Computed band gap, ionisation energy and electron affinity for films that contain aluminium

We calculated the band gap, ionisation energy and electron affinity of 14 films that contain aluminium with PBE, running the calculations in CP2K. The table gathers the results. The geometry of each crystal comes from an earlier relaxation with PBEsol, a separate method.

\begin{tabular}{lrrrrr}
\hline
crystal & crystal structure & film & band gap (eV) & ionisation energy (eV) & electron affinity (eV) \\
\hline
Sc3Al2N5(100) & C2/m & 13.2 Å & 0.9 & 4.0 & 3.1 \\
Al3AsN2(11-20) & P3m1 & 6.5 Å & 0.5 & 4.4 & 3.9 \\
Al3Ga2Sb5(100) & C2 & 9.7 Å & 0.5 & 4.6 & 4.0 \\
AlInCu2O4(010) & C2/m & 4.6 Å & 0.4 & 4.6 & 4.3 \\
AlGaInSb3(100) & Imm2 & 4.4 Å & 0.9 & 4.9 & 3.9 \\
ScAlP2(11-20) & P3m1 & 8.0 Å & 1.4 & 5.2 & 3.8 \\
AlGa2As3(010) & Imm2 & 6.0 Å & 0.2 & 5.2 & 4.9 \\
Al2GaAsP2(010) & Imm2 & 17.6 Å & 1.0 & 5.4 & 4.4 \\
Al2BAs3(11-20) & P3m1 & 3.8 Å & 1.5 & 5.5 & 4.0 \\
GaAlN2(11-20) & R3m & 7.8 Å & 2.0 & 5.6 & 3.7 \\
AlN(10-10) & wurtzite & 8.1 Å & 2.7 & 5.7 & 3.1 \\
La2ScAlO6(11-20) & R-3 & 8.3 Å & 3.6 & 5.9 & 2.3 \\
AlGaIn2O6(11-20) & R-3 & 10.5 Å & 1.4 & 6.7 & 5.2 \\
NbAlO4(001) & C2/m & 18.5 Å & 3.2 & 6.9 & 3.7 \\
\hline
\end{tabular}

There is a tendency here, though not a strict law. A higher ionisation energy generally goes with a larger band gap. Not every pair follows this rule. AlGa2As3(010) has a higher ionisation energy than Sc3Al2N5(100) (5.2 eV against 4.0 eV), yet its band gap is smaller: 0.2 eV against 0.9 eV. Scanning the band gap column, you will find the largest value for La2ScAlO6(11-20), at 3.6 eV, and the smallest for AlGa2As3(010), at 0.2 eV.